**Computed substitution energy and distance to the site's neighbours of indium-doped crystals**

All 9 indium-doped crystals in the table were run through CP2K 2026.2 with optB88-vdW to obtain their substitution energy and distance to the site's neighbours.

| crystal | crystal structure | defect | substitution energy (eV) | mean distance to neighbours (Å) |
|---|---|---|---|---|
| Si9GeC2 | Cm | In-doped, cell of 24 atoms | 1.7 | 2.196 |
| BaAu2SnS4 | C222_1 | In-doped, cell of 32 atoms | 0.0 | 2.527 |
| Si3Pb | P-4m2 | In-doped, cell of 32 atoms | -0.2 | 2.595 |
| Nb2WMoS8 | Pmm2 | In-doped, cell of 24 atoms | 4.3 | 2.603 |
| TiS2 | I4_1/amd | In-doped, cell of 24 atoms | 3.8 | 2.629 |
| Hf2SeS3 | P3m1 | In-doped, cell of 24 atoms | 4.6 | 2.643 |
| NbWTe2S2 | P-6m2 | In-doped, cell of 24 atoms | 2.8 | 2.675 |
| HfWTe3S | P3m1 | In-doped, cell of 24 atoms | 3.0 | 2.742 |
| PtSnSe4 | P2/m | In-doped, cell of 24 atoms | 0.0 | 2.784 |

Across these crystals, substitution energy and distance to the site's neighbours do not follow each other in any evident way. The largest distance to the site's neighbours in the table belongs to In-doped PtSnSe4 (2.784 Å), the smallest distance to the site's neighbours to In-doped Si9GeC2 (2.196 Å).

For the defect energies, atoms are exchanged with the pure elements and the defects are neutral.